Below are calculated values of band gap and net spin moment per atom for 8 crystals that contain titanium. The calculations used mBJ in VASP 6.6.1. r2SCAN was used for the preceding structure relaxation. Unlike the other columns, the mean atomic mass follows directly from the formula.

```
crystal           structure  band gap (eV)  net moment per atom (μB)  mean atomic mass (u)
TiMnO3                  R3c           1.73                     0.000                 30.16
Ti3VO8                   Cm           2.23                     0.083                 26.88
HfTi2VO8                 Cm           2.29                     0.083                 37.76
Hf2TiVO8                 Cm           2.52                     0.083                 48.65
LuTiSi2O7              C2/c           2.19                     0.091                 35.55
HfTiNi2O6                R3           3.39                     0.400                 43.97
TiFePbBiO6             Imm2           1.89                     0.500                 61.59
ZrTiFe2Pb2Bi2O12         C2           2.01                     0.500                 63.76
```

Where the net spin moment per atom is larger, the mean atomic mass is mostly higher too. LuTiSi2O7 and Hf2TiVO8 do not fit the tendency. The net spin moment per atom is 0.091 μB for LuTiSi2O7 and 0.083 μB for Hf2TiVO8. The mean atomic mass is 35.55 u for LuTiSi2O7 and 48.65 u for Hf2TiVO8, so the mean atomic mass of LuTiSi2O7 is lower.